**Minimum direct gap, density, volume per atom and effective hole mass in crystals that contain tungsten**

I ran rev-vdW-DF2 calculations in VASP for 10 crystals that contain tungsten, and the table collects the resulting minimum direct gap, density, volume per atom and effective hole mass.

| crystal | minimum direct gap (eV) | density (g/cm³) | volume per atom (Å³) | hole mass (mₑ) |
|---|---|---|---|---|
| WBr2O2 (Pmma) | 0.737 | 4.99 | 25.0 | 1.1 |
| W3Te4Se2 (P3m1) | 0.468 | 9.18 | 24.5 | 0.7 |
| WMoTe3S (Imm2) | 0.408 | 8.14 | 23.6 | 0.6 |
| W4Te5Se3 (Pm) | 0.896 | 9.44 | 23.6 | 1.2 |
| W2TeSe3 (C2/m) | 1.131 | 9.28 | 21.8 | 1.1 |
| WMo3Te2Se6 (P3m1) | 1.036 | 7.67 | 21.7 | 1.3 |
| W2TeSe2S (Cm) | 1.179 | 8.91 | 21.3 | 1.0 |
| W2TeS3 (Pmn2_1) | 0.709 | 8.15 | 20.1 | 1.5 |
| W4TeSe3S4 (Pm) | 1.144 | 8.56 | 19.9 | 0.9 |
| WSeS (Pm) | 1.189 | 8.45 | 19.3 | 0.8 |

W2TeS3 has the largest effective hole mass here (1.5 mₑ), while WMoTe3S sits at the other end with 0.6 mₑ. The volume per atom tells me little about the effective hole mass here. The two do not seem to be related in any clear way. I find W2TeS3 and W4TeSe3S4 close in volume per atom (20.1 Å³ and 19.9 Å³) but well apart in effective hole mass (1.5 mₑ and 0.9 mₑ).